# Calculated formation energy and mean nearest-neighbour distance for crystals that contain zinc

This table holds calculated values of the formation energy and mean nearest-neighbour distance for 11 crystals that contain zinc. The calculations were done in UPET 0.3.1 at the PET-OMat-S level.

| crystal | structure | formation energy (eV/atom) | mean nearest-neighbour distance (Å) |
|---|---|---|---|
| ZnSiSb2 | P3m1 | 0.107 | 2.6220 |
| Zn5Sb | R32 | 0.086 | 2.6767 |
| ZnCo | P6/mmm | 0.083 | 2.4732 |
| Mn3Zn2Co6Sb | P-3m1 | −0.066 | 2.4432 |
| MgZn2 | P6_3/mmc | −0.139 | 2.7331 |
| Zn6Ni5Au | Pmmm | −0.237 | 2.5455 |
| ZnCuTeS | R3m | −0.282 | 2.3746 |
| Zn2Cd2Hg2Se3S3 | Pm | −0.485 | 2.5163 |
| ZrZnCu2Se4 | Ama2 | −0.637 | 2.4382 |
| Zn4SnS5 | R3m | −0.711 | 2.4003 |
| Zn4CdS5 | P3m1 | −0.764 | 2.3745 |

ZnSiSb2 has the highest formation energy of the table, 0.107 eV/atom. At the other end is Zn4CdS5, with −0.764 eV/atom. Crystals with a larger mean nearest-neighbour distance mostly have a higher formation energy as well, although this is a tendency rather than a strict rule.

Compare MgZn2 with ZnSiSb2. Although the mean nearest-neighbour distance of MgZn2 (2.7331 Å) is larger than that of ZnSiSb2 (2.6220 Å), the formation energy of MgZn2 (−0.139 eV/atom) is lower than that of ZnSiSb2 (0.107 eV/atom). If we separate out the 4 crystals that contain sulfur, their formation energy averages −0.560 eV/atom. For the rest, the average is −0.115 eV/atom. Although Mn3Zn2Co6Sb and ZrZnCu2Se4 share nearly the same mean nearest-neighbour distance, 2.4432 Å and 2.4382 Å, they differ clearly in formation energy, which is −0.066 eV/atom for Mn3Zn2Co6Sb and −0.637 eV/atom for ZrZnCu2Se4.